Below we give the elastic constant C11 and shear modulus for 10 crystals with the fluorite structure, as calculated with SevenNet-0 in SevenNet 0.13.0. The mean atomic mass does not come from the calculations but follows directly from the formula.

```
crystal  mean atomic mass (u)  C11 (GPa)  shear modulus (GPa)
CaF2                    26.02        142                34.74
TiO2                    26.62        566                95.82
NiSi2                   38.29        167                22.49
ZrO2                    41.07        445                93.14
CdF2                    50.14        147                19.45
SnO2                    50.24        436                58.56
SrCl2                   52.84         71                15.32
NiGe2                   67.98        127                17.26
HfO2                    70.16        482               105.70
CoRh2                   88.25        204                22.07
```

With 566 GPa, TiO2 reaches the highest elastic constant C11 of the set. SrCl2 marks the other end with 71 GPa. The elastic constant C11 and the shear modulus follow a common trend: where the elastic constant C11 is higher, the shear modulus is usually higher too. CoRh2 and CaF2 illustrate a departure: the elastic constant C11 is 204 GPa for CoRh2 and 142 GPa for CaF2, but the shear modulus of CoRh2 (22.07 GPa) is lower than that of CaF2 (34.74 GPa). For the 4 entries that contain oxygen, the average elastic constant C11 comes to 482 GPa, while the remaining entries average 143 GPa. Along the series TiO2 566 GPa, ZrO2 445 GPa, HfO2 482 GPa, only one element changes, moving down a group, but the elastic constant C11 neither rises nor falls throughout.